Maximum atomic spin moment and change in volume per atom of point defects in crystals that contain indium

Here we look at 9 point defects in crystals that contain indium. Their maximum atomic spin moment and change in volume per atom were calculated with r2SCAN in the unnamed plane-wave code and are given in the table.

```
crystal	crystal structure	defect	max. spin moment of an atom (μB)	change in volume (%)
GaInO3	P6_3/mmc	As-doped, cell of 30 atoms	0.318	6.076
Mg2InSbN4	Pmn2_1	Au-doped, cell of 32 atoms	0.278	1.514
In2SeS2	I4_1md	P-doped, cell of 40 atoms	0.462	0.961
Al2Ga3InN6	Cm	C-doped, cell of 36 atoms	0.348	0.942
CrIn2TeO8	Cmmm	N-doped, cell of 24 atoms	1.834	0.441
InCuSe2	I-42d	Ni-doped, cell of 32 atoms	0.842	-0.224
Sc3InN4	Pmm2	Mn-doped, +2% biaxial strain in the (001) plane, cell of 32 atoms	3.372	-0.616
InGaZnO4	R3m	Mn-doped, cell of 49 atoms	3.566	-1.108
In2O3	R-3c	25% Cu	1.017	-6.812
```

As-doped GaInO3 has the largest change in volume per atom here, 6.076 %, while In2O3 with 25% Cu has the smallest change in volume per atom, -6.812 %. The maximum atomic spin moment and the change in volume per atom mostly move in opposite directions here. The tendency does not hold everywhere. Compare Mn-doped Sc3InN4 and In2O3 with 25% Cu: the maximum atomic spin moment is 3.372 μB for Mn-doped Sc3InN4 and 1.017 μB for In2O3 with 25% Cu, while the change in volume per atom is -0.616 % for Mn-doped Sc3InN4 and -6.812 % for In2O3 with 25% Cu, so the change in volume per atom of Mn-doped Sc3InN4 is larger.